The volume per atom, linear thermal expansion coefficient at 300 K and longitudinal speed of sound of 6 crystals that contain tantalum are shown below. They were computed with UPET at the PET-OMAD-S level.

```json
[
  {"crystal": "TaW7", "structure": "Im-3m", "volume per atom (Å³)": 15.904, "linear thermal expansion at 300 K (×10⁻⁶/K)": 5.13, "longitudinal speed of sound (km/s)": 4.73},
  {"crystal": "TaN", "structure": "WC type", "volume per atom (Å³)": 10.634, "linear thermal expansion at 300 K (×10⁻⁶/K)": 5.43, "longitudinal speed of sound (km/s)": 6.18},
  {"crystal": "TiTaCN", "structure": "P4/mmm", "volume per atom (Å³)": 10.213, "linear thermal expansion at 300 K (×10⁻⁶/K)": 4.11, "longitudinal speed of sound (km/s)": 6.99},
  {"crystal": "HfTaB4", "structure": "Pmmm", "volume per atom (Å³)": 9.330, "linear thermal expansion at 300 K (×10⁻⁶/K)": 7.02, "longitudinal speed of sound (km/s)": 6.60},
  {"crystal": "TaAl2B6", "structure": "R-3m", "volume per atom (Å³)": 8.740, "linear thermal expansion at 300 K (×10⁻⁶/K)": 7.64, "longitudinal speed of sound (km/s)": 7.97},
  {"crystal": "TaV2B6", "structure": "R-3m", "volume per atom (Å³)": 8.194, "linear thermal expansion at 300 K (×10⁻⁶/K)": 5.17, "longitudinal speed of sound (km/s)": 8.37}
]
```

The longitudinal speed of sound and the volume per atom tend to move in opposite directions. A higher longitudinal speed of sound usually goes with a smaller volume per atom. TiTaCN goes against this tendency when set beside HfTaB4. Its longitudinal speed of sound is higher (6.99 km/s against 6.60 km/s). Its volume per atom is larger (10.213 Å³ against 9.330 Å³). Among these crystals, the volume per atom is largest for TaW7 and smallest for TaV2B6. The values are 15.904 Å³ and 8.194 Å³. The 3 crystals that contain boron have a mean volume per atom of 8.755 Å³. The others have a mean of 12.250 Å³.